# Degree of spin polarisation near the Fermi level, volume per atom and net spin moment per atom of crystals of space group P-6m2: calculated values

I calculated the degree of spin polarisation near the Fermi level, volume per atom and net spin moment per atom of 7 crystals of space group P-6m2 with vdW-DF-C09, using SIESTA, and the values are collected below.

```
crystal    degree of spin polarisation (%)  volume per atom (Å³)  net moment per atom (μB)
Ti3Fe3Sn2                              1.7                  15.5                       0.6
VCrS4                                 14.0                  15.9                       0.1
Cr3Fe3Sn2                             16.1                  13.8                       0.9
VWTe2Se2                              22.4                  22.2                       0.1
Mn3Fe3Sn2                             28.8                  13.3                       1.4
Fe3Ni3Sn2                             41.4                  13.0                       0.9
VWO4                                  51.4                  10.8                       0.1
```

VWTe2Se2 has the largest volume per atom in the table (22.2 Å³), and VWO4 has the smallest volume per atom (10.8 Å³). Broadly, the volume per atom falls as the degree of spin polarisation near the Fermi level rises across the table, though not in every case. Compared with Ti3Fe3Sn2, VWTe2Se2 has a higher degree of spin polarisation near the Fermi level (22.4 % against 1.7 %) and still a volume per atom that is larger (22.2 Å³ against 15.5 Å³).